Sheets that contain tellurium: band gap and mean nearest-neighbour distance

I run PBE calculations in GPAW for 11 sheets that contain tellurium, and the table shows the resulting band gap and mean nearest-neighbour distance.

<table>
<tr><th>crystal</th><th>band gap (eV)</th><th>mean nearest-neighbour distance (Å)</th></tr>
<tr><td>AlGaTe2</td><td>1.79</td><td>2.6074</td></tr>
<tr><td>Ga6Te5Se</td><td>1.53</td><td>2.5725</td></tr>
<tr><td>Mo3TeSe5</td><td>1.38</td><td>2.5623</td></tr>
<tr><td>Mo3Te4Se2</td><td>1.20</td><td>2.6269</td></tr>
<tr><td>Sn2TeSe</td><td>0.76</td><td>2.8174</td></tr>
<tr><td>AlInTeSe</td><td>0.57</td><td>2.6513</td></tr>
<tr><td>BiAs3Te4Se2</td><td>0.57</td><td>2.8315</td></tr>
<tr><td>Hf6Ta2TeSe14S</td><td>0.00</td><td>2.6296</td></tr>
<tr><td>Cd4Te3Se</td><td>0.00</td><td>2.8903</td></tr>
<tr><td>TiCdNiTe4</td><td>0.00</td><td>2.7467</td></tr>
<tr><td>HfTaTe4</td><td>0.00</td><td>2.8345</td></tr>
</table>

The band gap and the mean nearest-neighbour distance mostly run against each other. A larger band gap usually comes with a smaller mean nearest-neighbour distance. Sn2TeSe and Hf6Ta2TeSe14S go against this: Sn2TeSe has the larger band gap (0.76 eV against 0.00 eV), yet its mean nearest-neighbour distance is larger, 2.8174 Å against 2.6296 Å.